Here we compare 8 crystals that contain germanium. For each one the table gives the formation energy, longitudinal speed of sound and shear modulus. The values come from PET-MAD-S 1.6 calculations in UPET 0.3.1.

```
crystal            formation energy (eV/atom)  longitudinal speed of sound (km/s)  shear modulus (GPa)
Hf3Rh3Si2Ge (P-6)                     -1.0546                                5.07                88.97
Ti4Si3Ge (P2/m)                       -0.5203                                6.12                39.86
NbWSi2Ge2 (C2/m)                      -0.2150                                6.30               144.51
Ge5SnTeSe5 (P3m1)                     -0.1746                                3.21                20.39
Cu4SiGeTe6 (Cm)                       -0.1218                                3.82                23.18
VMoGe4 (Cmme)                         -0.0674                                6.28               132.51
Si3Ge4Sn3 (Cm)                         0.0891                                4.74                34.59
GeSn6C5 (R3)                           0.7550                                5.47                65.29
```

The formation energy ranges from -1.0546 eV/atom for Hf3Rh3Si2Ge to 0.7550 eV/atom for GeSn6C5. We find no clear link between the formation energy and the shear modulus in these crystals. Group the crystals. Those that contain tin (3 of them) average 0.2232 eV/atom in formation energy. The remaining ones average -0.3958 eV/atom.